Each row of the table is one of 18 nitrogen-doped crystals, and the columns give the change in volume per atom, distance to the site's neighbours, density of states near the Fermi level and substitution energy. All values come from calculations with PBEsol, run in VASP 6.6.1.

| crystal | crystal structure | defect | change in volume (%) | mean distance to neighbours (Å) | DOS within 0.4 eV of the Fermi level (states/eV per atom) | substitution energy (eV) |
|---|---|---|---|---|---|---|
| Si7Ge | R3 | N-doped, cell of 32 atoms | -4.86 | 1.944 | 0.2 | 0.133 |
| Si4Ge3C | P-43m | N-doped, cell of 32 atoms | -4.66 | 1.970 | 0.2 | -0.094 |
| Hf4BC3 | Pm-3m | N-doped, cell of 32 atoms | -1.07 | 2.277 | 0.2 | -3.828 |
| Si2GeC | Pmm2 | N-doped, cell of 32 atoms | -0.93 | 2.021 | 0.2 | -0.952 |
| ZrHfAl4C5 | R3m | N-doped, cell of 33 atoms | -0.86 | 2.047 | 0.1 | -3.532 |
| ZrTaC2 | R-3m | N-doped, cell of 28 atoms | -0.38 | 2.288 | 0.3 | -1.640 |
| Al2Mo3C | P4_132 | N-doped, cell of 24 atoms | -0.38 | 2.128 | 0.7 | -0.898 |
| Hf2MoSiC4 | P3m1 | N-doped, cell of 32 atoms | -0.36 | 2.048 | 0.3 | -1.832 |
| TiNbC2 | R-3m | N-doped, cell of 28 atoms | -0.36 | 2.194 | 0.3 | -1.686 |
| Nb2InC | P6_3/mmc | N-doped, cell of 32 atoms | -0.34 | 2.166 | 0.5 | -0.897 |
| ZrTa4C5 | I4/m | N-doped, cell of 30 atoms | -0.25 | 2.276 | 0.3 | -1.453 |
| PtIrO4 | Cmmm | N-doped, cell of 24 atoms | -0.22 | 1.943 | 0.5 | 1.740 |
| RhIr3O8 | Cmmm | N-doped, cell of 24 atoms | 0.01 | 1.922 | 0.5 | 1.787 |
| Si4Ge2SnC3 | P3m1 | N-doped, cell of 30 atoms | 0.07 | 1.818 | 0.2 | -0.582 |
| IrRuO4 | Cmmm | N-doped, −1.5% biaxial strain in the (100) plane, cell of 24 atoms | 0.08 | 1.908 | 0.5 | 1.967 |
| Si3C | P3m1 | N-doped, cell of 36 atoms | 0.11 | 2.013 | 0.2 | -0.296 |
| TiIrO4 | Cmmm | N-doped, cell of 24 atoms | 0.34 | 1.939 | 0.4 | 3.357 |
| Re2MoO9 | Cmmm | N-doped, cell of 24 atoms | 0.55 | 1.857 | 0.2 | 3.670 |

As a general tendency, the substitution energy is lower where the distance to the site's neighbours is larger. Not every pair follows the trend. N-doped ZrTa4C5, whose distance to the site's neighbours is larger than that of N-doped ZrHfAl4C5 (2.276 Å versus 2.047 Å), has a substitution energy of -1.453 eV, which is higher than the -3.532 eV found for N-doped ZrHfAl4C5. N-doped Si7Ge and N-doped TiIrO4 have nearly the same distance to the site's neighbours (1.944 Å and 1.939 Å), but clearly different values of the substitution energy: 0.133 eV and 3.357 eV. The 3 crystals that contain zirconium have a mean distance to the site's neighbours of 2.204 Å, and the others one of 2.010 Å. All defects are treated as neutral. Their energies refer to atoms exchanged with the pure elements.